# Density and density of states near the Fermi level of crystals of space group P2/m

The table lists the density and density of states near the Fermi level of 13 crystals of space group P2/m, calculated with rVV10 in the unnamed code.

```
crystal	density (g/cm³)	DOS within 0.2 eV of the Fermi level (states/eV per atom)
PtWTe4	8.9	0.620
VPtTe4	7.7	0.616
FePtH4O4	5.8	0.273
ZrTaTe4	7.3	0.568
PtWS4	7.1	0.489
CrCuBr4	4.8	0.466
ZrTiSe4	5.2	0.211
TaSnTe4	7.0	0.482
IrRuSe4	8.1	1.063
PtWSe4	8.5	0.558
HfSnTe2Se2	6.4	0.433
NbPtSe4	7.2	0.620
IrOsSe4	9.1	0.997
```

IrOsSe4 tops the table in density with 9.1 g/cm³. CrCuBr4 sits at the bottom with 4.8 g/cm³. A higher density of states near the Fermi level usually goes with a higher density in this set. Compare NbPtSe4 and PtWSe4. The density of states near the Fermi level of NbPtSe4 is higher, 0.620 states/eV per atom against 0.558 states/eV per atom, yet its density of 7.2 g/cm³ is lower than the 8.5 g/cm³ of PtWSe4. The 3 crystals that contain tungsten have a mean density of 8.2 g/cm³, the others 6.9 g/cm³.